**Table: electron affinity and band gap of films that contain boron**

For 15 films that contain boron, the electron affinity and band gap were calculated with HSE06@PBE using GPAW 26.7.0, and the results are collected in the table below. Before these calculations, all structures were relaxed using r2SCAN.

| crystal | crystal structure | film | electron affinity (eV) | band gap (eV) |
|---|---|---|---|---|
| BSbO4(110) | I4_1/amd | 8.9 Å | 6.1 | 3.37 |
| BN(110) | zinc blende | 3.8 Å | 5.2 | 1.95 |
| B3P2N(100) | Imm2 | 9.0 Å | 4.2 | 1.98 |
| BP(10-10) | wurtzite | 13.8 Å | 4.1 | 1.25 |
| AlB3P2N2(010) | Cm | 7.6 Å | 3.7 | 1.65 |
| Al2BAsP2(100) | I-4m2 | 3.6 Å | 3.1 | 2.51 |
| GaB2N3(100) | Imm2 | 5.4 Å | 3.1 | 3.64 |
| LiBC(11-20) | P6_3/mmc | 8.2 Å | 3.0 | 1.77 |
| GaBN2(11-20) | P3m1 | 8.6 Å | 2.7 | 3.31 |
| RbBSe3(001) | P2_1/c | 5.9 Å | 2.7 | 2.57 |
| AlBN2(11-20) | R3m | 5.7 Å | 2.3 | 3.95 |
| TlBS3(010) | P2_1/c | 5.9 Å | 2.2 | 3.09 |
| Al2GaB3N6(10-10) | P31m | 8.6 Å | 2.1 | 3.91 |
| NaBF4(001) | Cmcm | 10.4 Å | 1.1 | 10.04 |
| LiBO2(010) | P2_1/c | 6.6 Å | 0.9 | 6.83 |

NaBF4(001) has the largest band gap in the table, at 10.04 eV, whereas the smallest band gap belongs to BP(10-10), at 1.25 eV. There is a general tendency for the electron affinity to fall as the band gap rises: a larger band gap mostly goes with a smaller electron affinity.

Compare BSbO4(110) with LiBC(11-20): BSbO4(110) has the larger band gap (3.37 eV against 1.77 eV) but the larger electron affinity (6.1 eV against 3.0 eV). Of the crystals in the table, 4 contain phosphorus. Their mean band gap is 1.85 eV, whereas that of the rest is 4.04 eV.